Here we collect calculated Fermi velocity, degree of spin polarisation near the Fermi level and net spin moment per atom for 7 crystals that contain chromium. The calculations used AM05 and were run in VASP.

```
crystal,structure,mean Fermi velocity (×10⁵ m/s),degree of spin polarisation (%),net moment per atom (μB)
CrB2,P6/mmm,2.9,30.4,0.08
CrWN2,Imm2,3.1,14.9,0.24
TiCrCN,R3m,2.0,42.0,0.24
CrSi,CsCl type,3.4,9.4,0.37
CrInCN,P4/mmm,3.4,57.7,0.60
CrN,rock salt,2.9,36.6,0.75
CrSi,P6_3/mmc,2.1,25.1,0.83
```

We see no clear trend connecting the degree of spin polarisation near the Fermi level to the net spin moment per atom here. The net spin moment per atom ranges from 0.08 μB for CrB2 to 0.83 μB for CrSi (P6_3/mmc).